The minimum direct gaps shown in the table for 9 crystals that contain antimony are not measured but computed, using PBE as implemented in VASP 6.6.1. The structures used here were not relaxed with the same method but had been relaxed beforehand with PBEsol. The mean atomic mass requires no calculation of the crystal at all, since it follows from the formula.

```
crystal      structure  minimum direct gap (eV)  mean atomic mass (u)
Al2GaSb3          P3m1                    0.553                 81.49
AlIn2Sb2P         Imm2                    0.171                 88.52
ScGe2Sb3Se8       C222                    0.246                 84.80
AlGa6SbAs6          Cm                    0.295                 72.62
Al4GaSbAs4         R3m                    0.701                 59.91
LaSbO4            Pbcn                    3.169                 54.11
LiCr4SbO8        I-4m2                    1.277                 33.19
Al3Sb2P         Cmc2_1                    1.391                 59.24
InSbAsN            R3m                    0.280                 81.38
```

The minimum direct gap ranges from 0.171 eV for AlIn2Sb2P up to 3.169 eV for LaSbO4, so these two crystals mark the smallest and the largest minimum direct gap in the table. Crystals with a larger minimum direct gap tend to have a lower mean atomic mass, although this is a tendency rather than a strict rule. Compare Al2GaSb3 with AlGa6SbAs6: Al2GaSb3 has the larger minimum direct gap, 0.553 eV against 0.295 eV, while its mean atomic mass of 81.49 u is higher than the 72.62 u of AlGa6SbAs6.